We report the band gaps of 12 crystals that contain sulfur, calculated at the MS2 level with GPAW. All structures had previously been relaxed at the r2SCAN level. Unlike the other columns, the mean atomic mass comes from the formula alone.

```json
[
  {"crystal": "PbSnS2", "structure": "P4/mmm", "band gap (eV)": 0.00, "mean atomic mass (u)": 97.51},
  {"crystal": "Sn3PbS4", "structure": "Pm-3m", "band gap (eV)": 0.00, "mean atomic mass (u)": 86.45},
  {"crystal": "Cd2TeS", "structure": "Cm", "band gap (eV)": 0.42, "mean atomic mass (u)": 96.12},
  {"crystal": "Ag3SBr", "structure": "R3", "band gap (eV)": 0.78, "mean atomic mass (u)": 87.11},
  {"crystal": "K2SnBiAsS6", "structure": "P3", "band gap (eV)": 1.51, "mean atomic mass (u)": 61.20},
  {"crystal": "Rb2Pt3S4", "structure": "Fmmm", "band gap (eV)": 1.67, "mean atomic mass (u)": 98.27},
  {"crystal": "CsYHgS3", "structure": "Cmcm", "band gap (eV)": 2.47, "mean atomic mass (u)": 86.43},
  {"crystal": "Ga2TeS2", "structure": "I4_1md", "band gap (eV)": 2.50, "mean atomic mass (u)": 66.23},
  {"crystal": "ZnS", "structure": "wurtzite", "band gap (eV)": 2.57, "mean atomic mass (u)": 48.72},
  {"crystal": "KInP2S7", "structure": "C2", "band gap (eV)": 2.65, "mean atomic mass (u)": 40.03},
  {"crystal": "SiS2", "structure": "I-42d", "band gap (eV)": 3.63, "mean atomic mass (u)": 30.74},
  {"crystal": "LiCSN", "structure": "R3m", "band gap (eV)": 4.87, "mean atomic mass (u)": 16.25}
]
```

Crystals that contain tin (3 in total) have a mean band gap of 0.50 eV, against 2.40 eV for the others. Crystals with a larger band gap tend to have a lower mean atomic mass. Compared with Sn3PbS4, Rb2Pt3S4 has a larger band gap (1.67 eV versus 0.00 eV) and yet a higher mean atomic mass (98.27 u versus 86.45 u).